**Point defects in crystals that contain sulfur: calculated defect formation energy and maximum gap near the Fermi level**

Calculations with r2SCAN in VASP supply the defect formation energy and maximum gap near the Fermi level of 12 point defects in crystals that contain sulfur, and the table collects the results.

```
crystal        crystal structure                                             defect  defect formation energy (eV)  max. gap near the Fermi level (eV)
SiS2                       I-42d                        S vacancy, cell of 23 atoms                          2.55                                 3.1
Zn2SeS                     P-4m2                 Se-on-S antisite, cell of 32 atoms                          0.27                                 2.2
Ga3In2P3S3                  Pmm2                   S interstitial, cell of 34 atoms                          0.80                                 1.7
Ga2TeS2                   I4_1md                       Te vacancy, cell of 39 atoms                          2.44                                 1.3
Rb4Ni3Pd3S8                   C2  Ni-on-Pd antisite (site 3 of 3), cell of 36 atoms                         −0.06                                 1.2
Cd6Se5S                       R3   S-on-Se antisite (site 2 of 3), cell of 24 atoms                         −0.06                                 1.1
ZnHgS2                      P3m1                       Hg vacancy, cell of 35 atoms                          2.33                                 1.1
ZrSnS4                        Pc                 S-on-Sn antisite, cell of 24 atoms                          2.54                                 0.9
Sn2SO3                      R-3m                  Sn interstitial, cell of 25 atoms                          1.84                                 0.8
CdS                    rock salt                   S interstitial, cell of 33 atoms                          1.62                                 0.7
Cd3TeSeS                    P3m1                        S vacancy, cell of 23 atoms                          3.08                                 0.6
Zn3Hg3Te2Se3S               P31m                Hg-on-Zn antisite, cell of 36 atoms                          1.07                                 0.3
```

The maximum gap near the Fermi level does not appear to follow the defect formation energy in any clear way for these crystals. All defects are taken to be neutral, and the energies are given for atoms exchanged with the pure elements.